### Calculated density of states near the Fermi level and substitution energy for point defects in crystals that contain iridium

We consider 11 point defects in crystals that contain iridium. Their density of states near the Fermi level and substitution energy were calculated with VASP at the PBEsol level and are listed below.

```
crystal     crystal structure                      defect  DOS within 0.4 eV of the Fermi level (states/eV per atom)  substitution energy (eV)
HfIrRu2O8                Immm  As-doped, cell of 24 atoms                                                       0.52                       5.1
Al4CuIr                  I422  Cd-doped, cell of 24 atoms                                                       0.41                       0.9
Li3Zr2Ir3B                R3m   C-doped, cell of 36 atoms                                                       0.47                       0.9
Al4RhIr                P4/mmm  Ni-doped, cell of 24 atoms                                                       0.35                       0.9
Ta2NbIr               Heusler  Hf-doped, cell of 32 atoms                                                       0.53                       0.7
IrMo3                   Pm-3n  Ru-doped, cell of 32 atoms                                                       1.08                       0.6
LaIrP                  I4_1md  Se-doped, cell of 30 atoms                                                       0.58                       0.2
Ti6AuIr                  Pm-3  Pd-doped, cell of 32 atoms                                                       1.20                       0.1
Nb3Ir                   Pm-3n  Ta-doped, cell of 32 atoms                                                       0.75                      -0.1
InIr3              Cu3Au type  Zn-doped, cell of 32 atoms                                                       0.98                      -0.1
PtIr7                    Cmmm  Co-doped, cell of 32 atoms                                                       1.02                      -0.2
```

Pd-doped Ti6AuIr shows the highest density of states near the Fermi level in the table (1.20 states/eV per atom), while the lowest belongs to Ni-doped Al4RhIr (0.35 states/eV per atom). The substitution energy and the density of states near the Fermi level tend to move in opposite directions: where the substitution energy is higher, the density of states near the Fermi level is usually lower. Not every pair follows this pattern. For Ru-doped IrMo3 the substitution energy is 0.6 eV and for Ta-doped Nb3Ir it is -0.1 eV, so Ru-doped IrMo3 has the higher substitution energy, yet the density of states near the Fermi level of Ru-doped IrMo3, 1.08 states/eV per atom, is higher than the 0.75 states/eV per atom of Ta-doped Nb3Ir. Another case that does not follow the tendency concerns As-doped HfIrRu2O8 and Cd-doped Al4CuIr. As-doped HfIrRu2O8 has the higher substitution energy of the two (5.1 eV compared with 0.9 eV), whereas its density of states near the Fermi level is higher, at 0.52 states/eV per atom compared with 0.41 states/eV per atom for Cd-doped Al4CuIr.

The defects are neutral, and their energies refer to atoms exchanged with the pure elements.